For 19 crystals of space group R3 that contain oxygen, maximum atomic spin moments were calculated with r2SCAN in VASP 6.6.1 and are given in the table. Relaxation of the structures had been done with PBEsol, ahead of the calculations listed here. The mean atomic mass was derived from the formula alone.

```
crystal	mean atomic mass (u)	max. spin moment of an atom (μB)
HfNiBi2O6	75.11	1.68
LaFeBi2O6	70.87	4.07
CoSnBi2O6	69.16	2.65
ScFeBi2O6	61.48	4.09
MnAlBi2O6	59.59	3.72
CdCuSn2O6	50.94	0.67
LaInNi2O6	46.71	1.03
TiMn2BiO6	46.27	4.39
AlFe2BiO6	44.36	3.96
HfTi2MnO6	42.52	4.44
ScTiAlBiO6	42.48	0.33
LaSc2FeO6	38.07	4.10
ScFe2RuO6	35.37	3.87
ZrTi2MnO6	33.79	4.44
TiAlGa2O6	31.03	0.90
TiMn3O6	30.87	4.29
TiCr3O6	29.98	2.81
MgTi2NiO6	27.47	1.63
TiAl2GaO6	26.75	0.90
```

With a maximum atomic spin moment of 4.09 μB, ScFeBi2O6 was close to LaSc2FeO6 at 4.10 μB. In mean atomic mass, however, the two stood apart, at 61.48 u and 38.07 u. The data gave no sign of a clear link between maximum atomic spin moment and mean atomic mass. Of the crystals listed, 5 contain manganese. Their mean maximum atomic spin moment was 4.26 μB, that of the others 2.33 μB.

Whether every crystal listed here can actually be made was not established by these calculations. Some are known only as calculated structures.